### Gap between filled and empty levels and change in volume per atom for a set of germanium-doped crystals that contain silicon

The gap between filled and empty levels and change in volume per atom in the following table were computed in the unnamed plane-wave code with r2SCAN, for 7 germanium-doped crystals that contain silicon.

| crystal | crystal structure | defect | gap between filled and empty levels (eV) | change in volume (%) |
|---|---|---|---|---|
| SiS2 | I-42d | Ge-doped, cell of 48 atoms | 3.31 | 0.5 |
| ZnCu2SiS4 | Pmn2_1 | Ge-doped, cell of 32 atoms | 1.44 | 0.9 |
| BaSi2 | P4_332 | Ge-doped, cell of 48 atoms | 0.19 | 0.3 |
| MgSiO3 | C2/c | Ge-doped, cell of 60 atoms | 5.22 | 0.7 |
| Si4SnC5 | R3m | Ge-doped, cell of 70 atoms | 1.38 | 0.4 |
| Si | Ia-3 | Ge-doped, cell of 64 atoms | 0.00 | 0.2 |
| SrCu2SiS4 | I-42m | Ge-doped, cell of 32 atoms | 1.42 | 0.9 |

For the 3 crystals that contain sulfur, the average change in volume per atom is 0.8 %. For all the others it is 0.4 %. Looking down the columns, the crystals with the larger change in volume per atom usually also have the larger gap between filled and empty levels. Ge-doped SrCu2SiS4 and Ge-doped SiS2 go against this. The change in volume per atom of Ge-doped SrCu2SiS4 is larger (0.9 % against 0.5 %), but its gap between filled and empty levels is smaller than that of Ge-doped SiS2 (1.42 eV against 3.31 eV).